### Calculated formation energy and density of crystals of space group R3m that contain tellurium

Calculated values of formation energy and density are given below for 14 crystals of space group R3m that contain tellurium. All calculations used PET-OMAD-S and were run in UPET.

```
crystal      formation energy (eV/atom)  density (g/cm³)
ZnHg6Te6Se                        -0.16            7.627
Zn5Te2Se2S                        -0.55            5.362
PtGe4Te2Se3                       -0.15            7.398
BiTe3                              0.02            7.960
MgHg4Te4Se                        -0.27            7.084
Be2Cd2HgTe5                       -0.23            6.133
Ge5Te4Se                           0.07            5.648
Cd2SnPb2Te5                       -0.31            7.673
Mg6HgTe7                          -0.72            4.387
Zn4TeSeS2                         -0.64            5.009
Tl4TeSeC2                          0.83            8.715
MgHgTe2                           -0.47            5.871
HgZnTe2                           -0.25            6.931
Zn2BeHg2Te5                       -0.24            6.668
```

There is a general tendency for the density to be higher where the formation energy is higher. Compare Ge5Te4Se with Cd2SnPb2Te5: formation energy 0.07 eV/atom against -0.31 eV/atom, density 5.648 g/cm³ against 7.673 g/cm³. Here the higher formation energy comes with a lower density, contrary to the tendency.

Calculations of this kind do not show whether all of these crystals can be made, and some exist only on paper.